Minimum direct gaps of crystals that contain sulfur

This screening covered 12 crystals that contain sulfur. Their minimum direct gaps were computed with MS2 in GPAW and are collected in the table. Before these calculations, all structures were relaxed with a different method, r2SCAN+D3(BJ). The mean atomic mass column needs no calculation, since it is fixed by the formula of each crystal.

| crystal | structure | minimum direct gap (eV) | mean atomic mass (u) |
|---|---|---|---|
| WSeS | P3m1 | 1.129 | 98.3 |
| In2SeS | P-6m2 | 0.924 | 85.2 |
| Sn2Se3S | P-3m1 | 1.307 | 84.4 |
| HfS2 | CdI2 type | 2.086 | 80.9 |
| TiSn2Se5S | P3m1 | 0.526 | 79.1 |
| Ga7InSe7S | P3m1 | 1.317 | 74.2 |
| W2MoSnS8 | P3m1 | 1.142 | 69.9 |
| Ga4TeSeS2 | Cm | 1.384 | 68.7 |
| ZrHfSn2S8 | Pm | 1.546 | 63.6 |
| Ga2SeS | P-6m2 | 1.645 | 62.6 |
| GaS | P-6m2 | 2.243 | 50.9 |
| Al2SeS | P-6m2 | 2.720 | 41.2 |

In this set, a higher mean atomic mass generally comes with a smaller minimum direct gap, although the relation is not strict. HfS2 goes against the trend when set beside W2MoSnS8. Its mean atomic mass is higher, 80.9 u against 69.9 u, while its minimum direct gap is larger, 2.086 eV against 1.142 eV. The minimum direct gap ranges from 0.526 eV for TiSn2Se5S to 2.720 eV for Al2SeS. The minimum direct gap drops steadily as we move down the group in Al2SeS 2.720 eV, Ga2SeS 1.645 eV, In2SeS 0.924 eV. Averaged over the 4 crystals that contain tin, the minimum direct gap is 1.130 eV. For the remaining crystals the mean is 1.681 eV. Some of the crystals considered here exist only on paper, and calculations like these do not show which of them can be made.